Data on density and volume per atom for crystals that contain tin

The table below holds the density and volume per atom of 7 crystals that contain tin, obtained from BLYP calculations performed in VASP. Mean atomic masses follow from the composition and are not outputs of the calculations.

\begin{tabular}{lrrr}
\hline
crystal & density (g/cm³) & mean atomic mass (u) & volume per atom (Å³) \\
\hline
SnO2 (fluorite) & 7.08 & 50.24 & 11.78 \\
SnO2 (rutile) & 6.41 & 50.24 & 13.01 \\
AlSn (WC type) & 4.41 & 72.85 & 27.46 \\
Sr3SnO (Pm-3m) & 4.58 & 79.51 & 28.80 \\
SnSe (rock salt) & 5.45 & 98.84 & 30.10 \\
SnTe (zinc blende) & 4.07 & 123.16 & 50.31 \\
CsSnI3 (cubic perovskite) & 3.88 & 126.46 & 54.15 \\
\hline
\end{tabular}

Among these crystals, the volume per atom of CsSnI3 is largest, at 54.15 Å³. That of SnO2 (fluorite) is smallest, at 11.78 Å³. In most cases, the mean atomic mass is higher where the volume per atom is larger. Averaged over the 3 crystals that contain oxygen, the volume per atom is 17.86 Å³. The remaining crystals average 40.51 Å³.